## Sheets that contain gallium: minimum direct gap and effective electron mass

For 6 sheets that contain gallium I computed the minimum direct gap and effective electron mass with GLLB-SC in GPAW 26.7.0, and the results are collected in the table below. Before these calculations, all structures had been relaxed with r2SCAN+D3(BJ).

| crystal | form | minimum direct gap (eV) | electron mass (mₑ) |
|---|---|---|---|
| GaS | single layer | 4.41 | 0.5 |
| Ga2SeS | single layer | 3.85 | 0.5 |
| Ga4Se3S | single layer | 3.51 | 0.3 |
| GaSe | 3 layers | 2.33 | 0.2 |
| GaTe | single layer | 2.33 | 0.3 |
| Ga2TeSe | 2 layers | 1.71 | 0.2 |

Of all the entries, GaS shows the largest minimum direct gap (4.41 eV) and Ga2TeSe the smallest (1.71 eV). On the whole, a larger effective electron mass goes along with a larger minimum direct gap in this set. The 3 crystals that contain sulfur have a mean minimum direct gap of 3.92 eV, against 2.12 eV for the rest.